Here, 7 crystals that contain nickel are listed with their formation energy and magnetocrystalline anisotropy energy. Each value was computed with r2SCAN in the unnamed plane-wave code.

| crystal | structure | formation energy (eV/atom) | magnetic anisotropy, positive for an easy axis (meV/atom) |
|---|---|---|---|
| MnAlNiRh | Pmmm | -0.6616 | -0.11 |
| MnGaNiRh | Pmmm | -0.5079 | -0.11 |
| MnZnNiRh | Pmmm | -0.3618 | -0.06 |
| CaCoNiGe2 | I-4m2 | -0.4933 | -0.05 |
| CaCoNiSn2 | I-4m2 | -0.2585 | -0.04 |
| Mn4Co3Ni | P4/mmm | -0.2024 | 0.01 |
| MnNiSn | P6_3/mmc | -0.1771 | 0.05 |

Of the crystals in the table, 3 contain rhodium. Their mean magnetocrystalline anisotropy energy is -0.09 meV/atom. The mean magnetocrystalline anisotropy energy of all others is -0.01 meV/atom. In most cases, a higher formation energy goes with a higher magnetocrystalline anisotropy energy. One exception can be seen when MnZnNiRh is compared with CaCoNiGe2. MnZnNiRh has the higher formation energy, -0.3618 eV/atom against -0.4933 eV/atom. But its magnetocrystalline anisotropy energy is lower, -0.06 meV/atom against -0.05 meV/atom.